For 10 crystals of space group Cm that contain nitrogen, the formation energy and density were calculated with PET-OMAD-S, using UPET 0.3.1. The results are given in the following table.

\begin{tabular}{lrr}
\hline
crystal & formation energy (eV/atom) & density (g/cm³) \\
\hline
Zr2Hf2CN3 & -1.760 & 10.441 \\
Sc3GaInN5 & -1.217 & 5.817 \\
Ga3As2N & -0.195 & 5.643 \\
Al3In2Sb2N3 & -0.206 & 5.391 \\
ZrSiGeN4 & -0.748 & 5.373 \\
AlInB3N5 & -0.734 & 4.951 \\
Al3Ga3As2N4 & -0.659 & 4.934 \\
Al2Ga3BN6 & -0.863 & 4.902 \\
Al2B3SbN4 & -0.563 & 4.270 \\
MgAl4SnN6 & -1.126 & 4.028 \\
\hline
\end{tabular}

A plot of the formation energy against the density for these crystals would show no clear trend. Among these crystals the formation energy is highest for Ga3As2N (-0.195 eV/atom) and lowest for Zr2Hf2CN3 (-1.760 eV/atom).